## Computed values for crystals that contain tantalum: product of resistivity and mean free path, mean nearest-neighbour distance and Drude plasma energy

The table lists the product of resistivity and mean free path, mean nearest-neighbour distance and Drude plasma energy of 6 crystals that contain tantalum, calculated with r2SCAN in the unnamed plane-wave code.

```
crystal             resistivity × mean free path (×10⁻¹⁶ Ω m²)  mean nearest-neighbour distance (Å)  Drude plasma energy (eV)
TaNbC2 (R-3m)                                            8.135                                 2.23                      7.22
TaCo3 (Cu3Au type)                                      10.930                                 2.55                      4.40
TaAl3Rh2 (P4mm)                                         29.556                                 2.57                      2.62
TaNbSi (Fmmm)                                           19.866                                 2.60                      3.21
TaW2Mo (P4/mmm)                                         10.468                                 2.76                      6.81
Ta2IrW (Heusler)                                         9.741                                 2.77                      5.35
```

Sorting the crystals by Drude plasma energy leaves the mean nearest-neighbour distance without any clear order, so the two appear unrelated in this set.